# Table: minimum direct gaps of crystals that contain sulfur

Using GPAW at the HSE06@PBE level, we calculated the minimum direct gaps of 10 crystals that contain sulfur. The values are listed below. Before these calculations, all structures were relaxed using PBEsol. No calculation was needed for the mean atomic mass, which is obtained from the formula.

\begin{tabular}{lrr}
\hline
crystal & minimum direct gap (eV) & mean atomic mass (u) \\
\hline
ZnSO4 (Pnma) & 6.25 & 26.91 \\
HfSO (P2\_13) & 4.87 & 75.52 \\
MgZnS2 (P-4m2) & 3.79 & 38.45 \\
Mg3Zn2CdSe3S3 (P31m) & 2.83 & 54.10 \\
MgS3 (P-42\_1m) & 2.79 & 30.12 \\
RbBiS2 (R-3m) & 2.43 & 89.64 \\
Pb3SeS2 (P31m) & 1.67 & 127.45 \\
Zn2Cd2Te2SeS (Amm2) & 1.33 & 90.23 \\
Ge6Te5S (P1) & 0.84 & 92.15 \\
Pb3Se2S (I4/mmm) & 0.54 & 135.27 \\
\hline
\end{tabular}

Of the crystals in the table, ZnSO4 has the largest minimum direct gap (6.25 eV) and Pb3Se2S the smallest minimum direct gap (0.54 eV). As the mean atomic mass becomes higher, the minimum direct gap mostly becomes smaller, with some exceptions. HfSO and MgS3 go against this tendency. The mean atomic mass is higher for HfSO (75.52 u) than for MgS3 (30.12 u), whereas the minimum direct gap of HfSO, 4.87 eV, is larger than that of MgS3, 2.79 eV.